# Crystals of space group P4/mmm that contain copper and their bulk modulus, mean nearest-neighbour distance, product of resistivity and mean free path and Drude plasma energy

Below you'll find 8 crystals of space group P4/mmm that contain copper with their bulk modulus, mean nearest-neighbour distance, product of resistivity and mean free path and Drude plasma energy. These are calculated values. The method was PBEsol, run in VASP.

| crystal | bulk modulus (GPa) | mean nearest-neighbour distance (Å) | resistivity × mean free path (×10⁻¹⁶ Ω m²) | Drude plasma energy (eV) |
|---|---|---|---|---|
| In4NiCu | 82.82 | 2.6635 | 9.914 | 7.440 |
| Al2CuPt | 167.38 | 2.6191 | 9.690 | 7.425 |
| AlCu | 123.07 | 2.5784 | 8.208 | 8.046 |
| Al3NiCu2 | 144.44 | 2.5165 | 11.684 | 6.412 |
| Al2Cu | 98.06 | 2.4907 | 9.327 | 8.004 |
| NiCu | 199.93 | 2.4678 | 6.644 | 5.839 |
| Co3Cu | 216.86 | 2.4357 | 6.228 | 6.229 |
| SrCuO2 | 122.55 | 2.1091 | 20.254 | 4.102 |

- For mean nearest-neighbour distance, In4NiCu is at the top with 2.6635 Å. SrCuO2 is at the bottom with 2.1091 Å.
- Crystals with a larger mean nearest-neighbour distance mostly have a higher Drude plasma energy as well. It is a tendency, not a strict rule.
- Against this, In4NiCu has a larger mean nearest-neighbour distance than AlCu (2.6635 Å against 2.5784 Å). Its Drude plasma energy, 7.440 eV, is lower than that of AlCu, 8.046 eV.
- Al2CuPt and Al2Cu also go against the tendency. With 2.6191 Å against 2.4907 Å, Al2CuPt has the larger mean nearest-neighbour distance. Its Drude plasma energy of 7.425 eV is still lower than the 8.004 eV of Al2Cu.